# Calculated formation energies of crystals of space group R3m

Listed here are 9 crystals of space group R3m with their formation energies. The values were calculated with r2SCAN, using VASP. The mean atomic mass is not a calculated result but follows directly from the formula.

```
crystal	mean atomic mass (u)	formation energy (eV/atom)
Si3GeSn2C4	44	0.425
Si7SnC8	26	-0.143
In4As2PN	82	-0.153
GaIn4As5	90	-0.385
GaIn3As4	89	-0.386
In4CdAs4S	90	-0.462
InTlSe2	119	-0.647
MgHgTeSe	108	-0.741
Hf6NbC4N3	90	-1.442
```

No crystal in the table exceeds the formation energy of Si3GeSn2C4, which is 0.425 eV/atom, and none falls below that of Hf6NbC4N3, which is −1.442 eV/atom. There is a general tendency for the formation energy to be lower in crystals with a higher mean atomic mass. One exception is InTlSe2: its mean atomic mass of 119 u is higher than the 90 u of Hf6NbC4N3, but its formation energy, −0.647 eV/atom, is higher than that of Hf6NbC4N3, −1.442 eV/atom. Although the mean atomic mass of GaIn3As4 (89 u) is close to that of Hf6NbC4N3 (90 u), the formation energy is −0.386 eV/atom for the one and −1.442 eV/atom for the other.